# Computed band gaps for crystals of space group P-43m

With PBE+D3(BJ) in CP2K 2026.2, the band gaps were calculated for 7 crystals of space group P-43m. The table collects the results. For the crystal structures, a prior relaxation with PBEsol was used. No calculation is needed for the mean atomic mass, which follows from the formula alone.

```
crystal,mean atomic mass (u),band gap (eV)
Ga4P3N,48.2,0.0
Ga4PN3,44.0,0.0
Al4AsP3,34.5,1.3
Al4Sb3As,68.5,0.8
Ga3BP4,43.0,1.2
GaB3P4,28.3,0.5
Al4AsN3,28.1,0.0
```

No clear connection between mean atomic mass and band gap can be seen in these data.